We calculated the band gap and effective hole mass of 6 crystals that contain lead with r2SCAN in VASP. The results are collected in the table below.

```
crystal,structure,band gap (eV),hole mass (mₑ)
Sc2TiPbO6,R32,1.71,4.9
WPbO5,Pm,1.24,1.9
BaTiPbO4,I4mm,1.97,0.8
Ag2GePbSe4,Ama2,1.17,0.7
CdPbSe2,I4/mcm,0.33,0.3
Ba3PbS4,Pm-3m,2.07,0.3
```

Knowing the effective hole mass of a crystal in this table does not tell us much about its band gap. The mean effective hole mass is 2.5 mₑ for the 3 crystals that contain oxygen and 0.4 mₑ for the crystals that do not.